The rows hold 10 crystals that contain gallium. Their formation energy, minimum optical phonon frequency and maximum zone-centre phonon frequency without LO shift are calculated values, obtained with PBEsol in VASP 6.6.1.

```json
[
  {"crystal": "AlGa (Cmcm)", "formation energy (eV/atom)": 0.12, "min. optical phonon at Γ (cm⁻¹)": -56.60, "max. phonon at Γ, no LO shift (cm⁻¹)": 273.7},
  {"crystal": "GaTlBi2 (P-4m2)", "formation energy (eV/atom)": 0.06, "min. optical phonon at Γ (cm⁻¹)": 17.70, "max. phonon at Γ, no LO shift (cm⁻¹)": 86.3},
  {"crystal": "Ga2SbN (P3m1)", "formation energy (eV/atom)": -0.11, "min. optical phonon at Γ (cm⁻¹)": 46.87, "max. phonon at Γ, no LO shift (cm⁻¹)": 495.1},
  {"crystal": "Ga5Sb3P2 (R3m)", "formation energy (eV/atom)": -0.16, "min. optical phonon at Γ (cm⁻¹)": 35.09, "max. phonon at Γ, no LO shift (cm⁻¹)": 349.1},
  {"crystal": "AlGaSbN (Pmm2)", "formation energy (eV/atom)": -0.18, "min. optical phonon at Γ (cm⁻¹)": 99.10, "max. phonon at Γ, no LO shift (cm⁻¹)": 709.9},
  {"crystal": "Ga5SbAs2P2 (Cm)", "formation energy (eV/atom)": -0.29, "min. optical phonon at Γ (cm⁻¹)": 53.96, "max. phonon at Γ, no LO shift (cm⁻¹)": 354.4},
  {"crystal": "Cr3GaN (Pm-3m)", "formation energy (eV/atom)": -0.36, "min. optical phonon at Γ (cm⁻¹)": 100.55, "max. phonon at Γ, no LO shift (cm⁻¹)": 684.7},
  {"crystal": "LuGaIn2 (P4/mmm)", "formation energy (eV/atom)": -0.41, "min. optical phonon at Γ (cm⁻¹)": 88.32, "max. phonon at Γ, no LO shift (cm⁻¹)": 155.2},
  {"crystal": "Ga2InBiO6 (P-3m1)", "formation energy (eV/atom)": -1.66, "min. optical phonon at Γ (cm⁻¹)": 58.78, "max. phonon at Γ, no LO shift (cm⁻¹)": 650.6},
  {"crystal": "Sc4GaN5 (I4/m)", "formation energy (eV/atom)": -1.66, "min. optical phonon at Γ (cm⁻¹)": 100.00, "max. phonon at Γ, no LO shift (cm⁻¹)": 569.6}
]
```

Formation energy and minimum optical phonon frequency run in opposite directions, as a rule. A higher formation energy mostly comes with a lower minimum optical phonon frequency. Cr3GaN and Ga2InBiO6 go against this. Cr3GaN has the higher formation energy (-0.36 eV/atom against -1.66 eV/atom) but the higher minimum optical phonon frequency (100.55 cm⁻¹ against 58.78 cm⁻¹). Where the table gives a negative frequency, that mode is imaginary. So the structure is not stable in the form shown.